# Computed values for crystals that contain titanium: band gaps

Calculated with GLLB-SC in GPAW, the band gaps of 10 crystals that contain titanium are set out below. The structures used had previously been relaxed with PBE+D3(BJ). The mean atomic mass is not a calculated result but follows from the formula.

| crystal | structure | mean atomic mass (u) | band gap (eV) |
|---|---|---|---|
| Zr2TiSe3S3 | R3 | 62.6 | 0.61 |
| MgTiO3 | P4mm | 24.0 | 5.19 |
| HfTiS4 | P2/m | 59.1 | 0.67 |
| TiMoN2F4 | Amm2 | 31.0 | 3.05 |
| ZrTiSn2S8 | P2 | 52.7 | 0.94 |
| TiSn4S10 | P-3m1 | 56.2 | 1.12 |
| TiBr2F2 | Cmmm | 49.1 | 1.75 |
| TiPtS4 | P2/m | 61.9 | 0.67 |
| Ti2CO2 | I-4m2 | 27.9 | 1.94 |
| TiS3 | P2_1/m | 36.0 | 0.77 |

The values of band gap span the interval between Zr2TiSe3S3, with 0.61 eV, and MgTiO3, with 5.19 eV. On the whole, a higher mean atomic mass goes with a smaller band gap.

One departure from the tendency involves TiSn4S10 and TiS3. Although TiSn4S10 has the higher mean atomic mass of the two, at 56.2 u against 36.0 u, its band gap of 1.12 eV is larger than the 0.77 eV of TiS3. Of the crystals listed, 6 contain sulfur. Their mean band gap is 0.80 eV, compared with 2.98 eV for the others.